Data on crystals of four elements: maximum atomic spin moments

Calculations with BLYP in SIESTA provided the maximum atomic spin moments for the 12 crystals of four elements in the following table. The crystal structures were relaxed with PBEsol before these calculations. Mean atomic masses were obtained from the formulas, not from the calculations.

```
crystal,structure,max. spin moment of an atom (μB),mean atomic mass (u)
CoAg2GeSe4,Pmn2_1,2.0,82.90
NbCo3Cu3Os,P-4m2,0.9,81.32
Co2Pd2SiGe,P-6m2,0.8,71.90
NbCo3Cu3Ru,P-4m2,1.3,70.18
Zr2VRu3Si3,Amm2,0.9,68.98
NbCrWN3,R32,1.6,61.79
Sc2V2CoCu,P4/mmm,0.6,52.38
Mn4Co4CN,P4/mmm,2.2,48.15
La2AlFeO6,I4/m,3.8,45.66
FeCuSO,Cm,3.3,41.86
TiCrCuS4,Ima2,2.8,41.66
CrCuSO,Pm,2.8,40.90
```

Where the maximum atomic spin moment is larger, the mean atomic mass is in most cases lower. This does not hold for CoAg2GeSe4 and Sc2V2CoCu. The maximum atomic spin moment of CoAg2GeSe4 is larger (2.0 μB against 0.6 μB), while its mean atomic mass is higher (82.90 u against 52.38 u). For maximum atomic spin moment, the extremes are La2AlFeO6 with 3.8 μB and Sc2V2CoCu with 0.6 μB.